Calculations with r2SCAN in VASP provided the band gap on the k-point mesh and maximum atomic spin moment of 8 crystals that contain yttrium, which are listed in the table below. The geometries had been optimized with PBE+U prior to the calculations reported here. Gaps under 0.1 eV are given as zero. The mean atomic mass in the table is not a calculated result but follows directly from the chemical formula.

```
crystal,structure,gap on the k-point mesh (eV),max. spin moment of an atom (μB),mean atomic mass (u)
Cs3YV2O8,P-3m1,3.50,0.0,51.25
YV4Ag3O12,C2/m,0.00,0.8,40.41
YTlNi2F8,I422,1.89,1.8,46.89
Sr2YV3O8,P4/mmm,0.00,1.9,38.93
Y2Al2Co2O9,Pbam,0.76,2.9,32.91
Y2CrAg3F12,P3,1.35,2.9,43.41
YNb2CoO8,P2/c,0.98,3.0,38.47
SrYFe2O5,I4/mmm,0.77,3.8,40.91
```

Y2Al2Co2O9 and SrYFe2O5 have nearly the same band gap on the k-point mesh, 0.76 eV and 0.77 eV, but clearly different values of mean atomic mass, 32.91 u and 40.91 u. In general, a larger band gap on the k-point mesh goes with a higher mean atomic mass, although the trend is not strict. The comparison of YNb2CoO8 with YV4Ag3O12 departs from the trend: the band gap on the k-point mesh is 0.98 eV for YNb2CoO8 and 0.00 eV for YV4Ag3O12, but the mean atomic mass is 38.47 u and 40.41 u, so YNb2CoO8 has the lower value.